**Tabulated mean nearest-neighbour distance and formation energy of crystals that contain chromium**

For 9 crystals that contain chromium, the mean nearest-neighbour distance and formation energy were calculated with MACE-MPA-0 in MACE 0.3.16. The values are collected in the following table.

| crystal | structure | mean nearest-neighbour distance (Å) | formation energy (eV/atom) |
|---|---|---|---|
| Cr5Te8 | C2/m | 2.7209 | -0.2432 |
| CrFeRh2 | Pmmm | 2.6281 | -0.0579 |
| TiCr2Si6 | C222 | 2.4681 | -0.3876 |
| Cr4InCuS8 | F-43m | 2.3994 | -0.6601 |
| Cr3Fe3Ni2P2 | P-4m2 | 2.3368 | 0.2244 |
| CrCoSi2 | P2_1 | 2.3137 | -0.4213 |
| NbCrN2 | P4/mmm | 2.1512 | -0.6492 |
| CrMo3N4 | P-6m2 | 2.1201 | -0.4091 |
| CrWN2 | P4/mmm | 2.1025 | -0.1895 |

Here the mean nearest-neighbour distance varies without clear regard to the formation energy. Among these crystals, Cr5Te8 has the largest mean nearest-neighbour distance, at 2.7209 Å, and CrWN2 the smallest, at 2.1025 Å.